## Worked example on crystals that contain selenium: minimum direct gap and mean nearest-neighbour distance

For this exercise, the minimum direct gap and mean nearest-neighbour distance of 11 crystals that contain selenium were calculated with GFN1-xTB, using tblite, and collected in the table below. Unlike the other columns, the mean atomic mass was not calculated but taken from the chemical formula.

```
crystal    structure  minimum direct gap (eV)  mean atomic mass (u)  mean nearest-neighbour distance (Å)
ZrSe2       P4_2/nmc                      0.5                 83.06                                 2.64
ZrSe2       I4_1/amd                      0.5                 83.06                                 2.62
WMoSe2S2         R3m                      1.3                 83.64                                 2.48
W2SeS3            Cm                      2.0                 90.47                                 2.43
W3MoSe4S4       Pmm2                      1.3                 90.97                                 2.47
W4Se3S5           P1                      1.9                 94.38                                 2.44
W3MoSe5S3         Cm                      1.6                 94.88                                 2.47
WMo3TeSe7       P3m1                      1.3                 96.01                                 2.57
WSeS            Imm2                      1.8                 98.29                                 2.45
W2Se3S          P2/m                      1.6                106.11                                 2.47
W4Se7S            Cm                      1.6                110.02                                 2.49
```

When the crystals were compared by minimum direct gap and by mean nearest-neighbour distance, a larger minimum direct gap was mostly matched by a smaller mean nearest-neighbour distance. Comparing W4Se7S with W3MoSe4S4 gave a counterexample. The minimum direct gap of W4Se7S, 1.6 eV, was larger than that of W3MoSe4S4, 1.3 eV, whereas its mean nearest-neighbour distance, 2.49 Å, was larger than the 2.47 Å found for W3MoSe4S4. In this set, the mean nearest-neighbour distance ranged from 2.43 Å for W2SeS3 to 2.64 Å for ZrSe2 (P4_2/nmc).